# Exercise: band gaps for a set of crystals that contain iodine

The values in the table were not taken from experiment but calculated with HSE06 in VASP: they gave the band gaps of 6 crystals that contain iodine. Unlike the other columns, the mean atomic mass was not calculated but taken from the chemical formula.

\begin{tabular}{lrrr}
\hline
crystal & structure & band gap (eV) & mean atomic mass (u) \\
\hline
MgI2 & CdI2 type & 4.48 & 92.7 \\
AgI & wurtzite & 2.51 & 117.4 \\
KI & CsCl type & 4.30 & 83.0 \\
NaSrI3 & cubic perovskite & 3.34 & 98.3 \\
KI & zinc blende & 4.88 & 83.0 \\
Cs2SnI6 & Fm-3m & 0.97 & 127.3 \\
\hline
\end{tabular}

The band gap was largest for KI (zinc blende) and smallest for Cs2SnI6, with values of 4.88 eV and 0.97 eV. As a rule, though not without exceptions, the crystals with the larger band gap were those with the lower mean atomic mass. This did not hold for MgI2 and KI (CsCl type). Although the band gap was larger for MgI2 (4.48 eV) than for KI (CsCl type) (4.30 eV), the mean atomic mass of MgI2 (92.7 u) was higher than that of KI (CsCl type) (83.0 u).